## Point defects in crystals that contain cobalt: defect formation energy, outward shift of the neighbours and maximum shift of a host atom

SevenNet was used to calculate defect formation energy, outward shift of the neighbours and maximum shift of a host atom at the SevenNet-0 level for 16 point defects in crystals that contain cobalt, and the table reports the values obtained.

| crystal | crystal structure | defect | defect formation energy (eV) | mean outward shift of neighbours (Å) | max. shift of a host atom (Å) |
|---|---|---|---|---|---|
| CoSb3 | Im-3 | Sb-on-Co antisite, cell of 32 atoms | 1.5 | 0.337 | 0.4 |
| VCoSi | I-4m2 | Co vacancy, −1% biaxial strain in the (001) plane, cell of 23 atoms | 1.0 | -0.119 | 0.3 |
| Co4Si3Ge | R3 | Si-on-Co antisite (next to 6 Co, 1 Ge and 6 Si), cell of 32 atoms | 2.4 | 0.034 | 0.2 |
| CoNiSi4 | Pmmn | Si-on-Ni antisite, cell of 24 atoms | 2.3 | 0.101 | 0.1 |
| Zr4Co7Ge6 | Im-3m | Zr-on-Co antisite (6-fold site), cell of 34 atoms | 0.2 | 0.134 | 0.1 |
| YGa5Co | P4/mmm | Ga-on-Y antisite, cell of 28 atoms | 2.7 | -0.080 | 0.1 |
| Mn3Co2Ni7 | P2/m | Ni vacancy (site 2 of 5), cell of 23 atoms | 1.1 | -0.015 | 0.1 |
| AlFe2Co | P4/mmm | Co vacancy, cell of 31 atoms | 1.2 | -0.026 | 0.1 |
| TaCo2Ir | P4/mmm | Ta vacancy, cell of 31 atoms | 3.1 | -0.084 | 0.1 |
| V2CoNiSi2 | P-4m2 | Si-on-Ni antisite, cell of 24 atoms | 0.8 | 0.067 | 0.1 |
| Al4CoNi3 | Im-3m | Al vacancy, cell of 31 atoms | 2.0 | 0.036 | 0.1 |
| FeCo6Pt | P4/mmm | Co vacancy (next to 8 Co and 4 Pt), cell of 31 atoms | 0.6 | -0.009 | 0.1 |
| AlCoCu | P3m1 | Cu vacancy, cell of 26 atoms | 1.1 | -0.015 | 0.0 |
| AlCo2 | P-3m1 | Co vacancy (next to 8 Co), cell of 35 atoms | 1.3 | -0.010 | 0.0 |
| Zr6Al16Co7 | Fm-3m | Co vacancy (site 1 of 2), cell of 28 atoms | 1.4 | 0.009 | 0.0 |
| Ti2MnCo | Heusler | Mn-on-Co antisite, cell of 32 atoms | 0.2 | 0.006 | 0.0 |

Of all entries, the Sb-on-Co antisite in CoSb3 has the largest outward shift of the neighbours, 0.337 Å, and the Co vacancy in VCoSi the smallest, -0.119 Å. Maximum shift of a host atom and outward shift of the neighbours do not follow each other in any evident way here. Defect energies are for neutral defects and for atoms exchanged with the pure elements.